Elastic constant C11, bulk modulus, minimum direct gap and volume per atom of crystals with the cubic perovskite structure

The elastic constant C11, bulk modulus, minimum direct gap and volume per atom of 11 crystals with the cubic perovskite structure were calculated with Quantum ESPRESSO at the LDA level and are collected in the table.

```
crystal  C11 (GPa)  bulk modulus (GPa)  minimum direct gap (eV)  volume per atom (Å³)
TiSnO3      350.58                 206                     1.01                 11.53
SrTiO3      387.20                 203                     2.21                 11.42
BaLiH3      101.50                  45                     2.30                 11.86
CaTiO3      405.23                 207                     2.34                 10.98
LiSrH3      126.21                  51                     2.54                 10.11
KTaO3       496.03                 221                     2.74                 12.37
SiPbO3      331.45                 237                     3.08                  9.91
BaZrO3      349.92                 175                     3.35                 14.33
CaTlCl3      81.24                  35                     4.06                 27.70
RbCaCl3      75.86                  32                     5.08                 28.36
CsCaCl3      74.99                  33                     5.45                 28.84
```

The bulk modulus generally follows the elastic constant C11: where one is higher, the other is usually higher. The tendency does not hold for SrTiO3 against SiPbO3: the elastic constant C11 is higher for SrTiO3 (387.20 GPa against 331.45 GPa), whereas its bulk modulus is lower (203 GPa against 237 GPa).

The 6 crystals that contain oxygen have a mean bulk modulus of 208 GPa, against 39 GPa for the rest. The bulk modulus ranges from 32 GPa for RbCaCl3 to 237 GPa for SiPbO3.